### Calculated band gaps for crystals of space group Cm

Here we look at 10 crystals of space group Cm. The table shows their band gaps. We calculated these values with PBE+D3(BJ), using GPAW 26.7.0. The crystal structures were relaxed before these calculations. This was done with another method, PBE. The column with the mean atomic mass needs no calculation. You can get it from the formula alone.

<table>
<tr><th>crystal</th><th>band gap (eV)</th><th>mean atomic mass (u)</th></tr>
<tr><td>Zn2CdHgTe4</td><td>0.34</td><td>119</td></tr>
<tr><td>Ga3In3Sb4As2</td><td>0.00</td><td>99</td></tr>
<tr><td>AlGa5Sb6</td><td>0.00</td><td>92</td></tr>
<tr><td>GaSb2AsP2</td><td>0.28</td><td>75</td></tr>
<tr><td>Ga3SbAsP</td><td>0.15</td><td>73</td></tr>
<tr><td>AlGaIn2As2P2</td><td>0.61</td><td>67</td></tr>
<tr><td>AlGa3As3P</td><td>0.74</td><td>61</td></tr>
<tr><td>AlGa3As3N</td><td>0.00</td><td>59</td></tr>
<tr><td>Al5GaIn2As6N2</td><td>0.00</td><td>57</td></tr>
<tr><td>ZnCdSn2O6</td><td>1.08</td><td>51</td></tr>
</table>

Does the band gap depend on the mean atomic mass here? The table gives no clear sign of it. The table contains 4 crystals that contain antimony. For these, the mean band gap comes to 0.11 eV. For all others it comes to 0.46 eV.